Crystals of space group C222_1, with computed mean nearest-neighbour distance and density

For 11 crystals of space group C222_1, the mean nearest-neighbour distance and density were calculated with SevenNet-0, using SevenNet 0.13.0, and the results are collected in the following table. No calculation is needed for the mean atomic mass, which is determined by the formula of each crystal.

| crystal | mean atomic mass (u) | mean nearest-neighbour distance (Å) | density (g/cm³) |
|---|---|---|---|
| AlPO4 | 20.3 | 1.572 | 2.133 |
| TiSiO4 | 23.3 | 1.691 | 1.989 |
| SnSiO4 | 35.1 | 1.691 | 3.278 |
| HfSiO4 | 45.1 | 1.732 | 3.478 |
| SiPbO4 | 49.9 | 1.787 | 4.453 |
| TiO2 | 26.6 | 1.819 | 1.787 |
| Na2ZnGeO4 | 31.0 | 1.934 | 3.646 |
| SnO2 | 50.2 | 1.949 | 3.518 |
| MgZn2O3 | 33.8 | 1.996 | 4.537 |
| Y3TaO7 | 50.9 | 2.113 | 6.161 |
| BaCaSi4 | 48.3 | 2.658 | 3.411 |

On the whole, a higher density is accompanied by a higher mean atomic mass, though some exceptions occur. Exceptions do occur. For Na2ZnGeO4, a density of 3.646 g/cm³ is found together with a mean atomic mass of 31.0 u, and for BaCaSi4, a density of 3.411 g/cm³ together with a mean atomic mass of 48.3 u. Thus Na2ZnGeO4 has the higher density, but its mean atomic mass is lower. That BaCaSi4 is less dense than Na2ZnGeO4 follows from the volumes per atom, 23.51 Å³ and 14.12 Å³. The larger volume of BaCaSi4 outweighs the effect of its heavier atoms. The highest density in the table is found for Y3TaO7, at 6.161 g/cm³, and the lowest density for TiO2, at 1.787 g/cm³.